# Table of densities: crystals that contain nickel

The table collects calculated densities for 12 crystals that contain nickel. The method was r2SCAN, and the program VASP 6.6.1. The column for mean atomic mass is included for comparison. It is fixed by the formula rather than obtained from the calculations.

| crystal | structure | mean atomic mass (u) | density (g/cm³) |
|---|---|---|---|
| NiSi | CsCl type | 43.4 | 6.57 |
| AlNi3 | Fm-3m | 50.8 | 7.52 |
| CeNi | rock salt | 99.4 | 7.71 |
| Ni3Sn | Fm-3m | 73.7 | 9.67 |
| NiO | zinc blende | 37.3 | 5.68 |
| NiTe2 | fluorite | 104.6 | 7.43 |
| AlNi2 | P-3m1 | 48.1 | 7.12 |
| NiSi | Pmmn | 43.4 | 6.37 |
| AlNi | CsCl type | 42.8 | 6.07 |
| GdNi2 | cubic Laves | 91.5 | 10.00 |
| TiNi | P2_1/m | 53.3 | 6.53 |
| NiAuB3 | cubic perovskite | 57.6 | 6.90 |

Looking down the column for density, we find the highest value for GdNi2 (10.00 g/cm³) and the lowest for NiO (5.68 g/cm³). Crystals with a higher mean atomic mass mostly have a higher density as well. Compare NiTe2 with Ni3Sn. The mean atomic mass of NiTe2 is 104.6 u, that of Ni3Sn 73.7 u, and yet the density of NiTe2 (7.43 g/cm³) is lower than that of Ni3Sn (9.67 g/cm³). Although the atoms of NiTe2 are heavier on average than those of Ni3Sn, NiTe2 has the lower density. The reason is its larger volume per atom, 23.37 Å³ compared with 12.65 Å³, since density equals mean atomic mass over volume per atom. TiNi and AlNi2 also run against the tendency. Although the mean atomic mass of TiNi is higher (53.3 u, compared with 48.1 u for AlNi2), its density is lower, at 6.53 g/cm³ as opposed to 7.12 g/cm³. TiNi is the less dense of the two even though its atoms are heavier. This is because they take up more room, 13.55 Å³ per atom against 11.22 Å³ for AlNi2, and density is the mean atomic mass divided by the volume per atom.